The table brings together 16 crystals of space group P4/mmm that contain oxygen and their band gap and elastic constant C44, every figure the result of a calculation with LDA, run in the unnamed code.

```
crystal    band gap (eV)  C44 (GPa)
Sr2TiBiO6          0.000       56.9
ReMoO6             0.000       67.9
SrCaSn2O6          1.868       73.3
CaSn2PbO6          1.892       73.7
Na2TaNbO6          1.705       77.3
SrSn2PbO6          1.706       85.2
Sr2TiNbO6          0.000       89.7
Rb2TaNbO6          1.549      110.1
Ba2TiRuO6          0.000      116.9
Cs2TaNbO6          1.313      118.7
LaScAl2O6          2.005      130.2
ScAl2BiO6          1.998      133.2
LuAl2BiO6          2.466      152.4
LaLuAl2O6          3.178      157.1
LaAl2BiO6          3.050      158.1
LaYAl2O6           3.139      163.0
```

- A larger band gap tends to go with a higher elastic constant C44 in this table.
- One pair that breaks the pattern is SrCaSn2O6 and Ba2TiRuO6. Although SrCaSn2O6 has a larger band gap (1.868 eV, compared with 0.000 eV for Ba2TiRuO6), its elastic constant C44 is lower (73.3 GPa, compared with 116.9 GPa).
- The elastic constant C44 spans the range from 56.9 GPa for Sr2TiBiO6 to 163.0 GPa for LaYAl2O6.